Entries: 12 crystals of space group Pmmm. For each, longitudinal speed of sound and shear modulus as calculated with PET-OMat-S (UPET 0.3.1).

| crystal | longitudinal speed of sound (km/s) | shear modulus (GPa) |
|---|---|---|
| Hf2GaRh | 3.778 | 28 |
| Zr3Hf | 3.944 | 31 |
| NiAg2Pd | 4.155 | 38 |
| LiLaCdP2 | 4.376 | 32 |
| Co2NiPt | 4.924 | 95 |
| TaCoSi2 | 5.008 | 41 |
| ZrTa3Si4 | 5.093 | 68 |
| Fe7Ni | 5.393 | 71 |
| Fe2CoNi5 | 5.870 | 95 |
| Hf2TiTaO8 | 6.519 | 97 |
| Al8Co3Ru5 | 6.631 | 100 |
| TiTa2NbO8 | 6.958 | 104 |

TiTa2NbO8 has the highest longitudinal speed of sound in the table, 6.958 km/s. Hf2GaRh has the lowest, 3.778 km/s. In most rows a higher shear modulus goes with a higher longitudinal speed of sound. Co2NiPt and ZrTa3Si4 go against the trend. Shear modulus: 95 GPa and 68 GPa. Longitudinal speed of sound: 4.924 km/s and 5.093 km/s, so the longitudinal speed of sound of Co2NiPt is lower. Mean longitudinal speed of sound: 5.894 km/s for the 4 crystals that contain tantalum, 4.884 km/s for the others.

Whether every crystal listed here can be synthesized is not settled by calculations of this kind, and some are known only on paper.